**Crystals that contain antimony: calculated transverse speed of sound, Young's modulus and minimum direct gap**

For 12 crystals that contain antimony I calculated the transverse speed of sound, Young's modulus and minimum direct gap with PBEsol, running the calculations in the unnamed plane-wave code. The results are in the table that follows.

```
crystal              transverse speed of sound (km/s)  Young's modulus (GPa)  minimum direct gap (eV)
K2TaSbO6 (P4/mmm)                                 4.4                 302.84                      1.4
Li7SbO6 (R3)                                      4.1                 142.48                      3.9
B3Sb2As (P3m1)                                    4.0                 227.34                      0.4
AlB2Sb3 (C222_1)                                  3.2                 132.80                      0.3
Al4SbAs3 (Cm)                                     3.0                  89.00                      1.0
Al4Sb3As (Amm2)                                   2.7                  78.58                      0.5
AlGa2Sb2As (C222_1)                               2.6                  84.37                      0.4
Al4GaSb5 (I-4)                                    2.6                  74.54                      1.2
AlGa2Sb3 (C222_1)                                 2.4                  76.76                      0.4
Cs2BiSbTe4 (C2/m)                                 1.6                  38.36                      1.2
Cs3K2AgSb2 (R-3m)                                 1.4                  20.88                      1.5
CsSb4F13 (I-4)                                    1.3                  21.01                      4.8
```

The transverse speed of sound ranges from 1.3 km/s for CsSb4F13 to 4.4 km/s for K2TaSbO6. A higher transverse speed of sound usually goes with a higher Young's modulus here.

Li7SbO6 and B3Sb2As go against this: with 4.1 km/s against 4.0 km/s, Li7SbO6 has the higher transverse speed of sound, while its Young's modulus (142.48 GPa) is lower than that of B3Sb2As (227.34 GPa). Averaged over the 3 crystals that contain caesium, the transverse speed of sound is 1.4 km/s, compared with 3.2 km/s for the remaining crystals.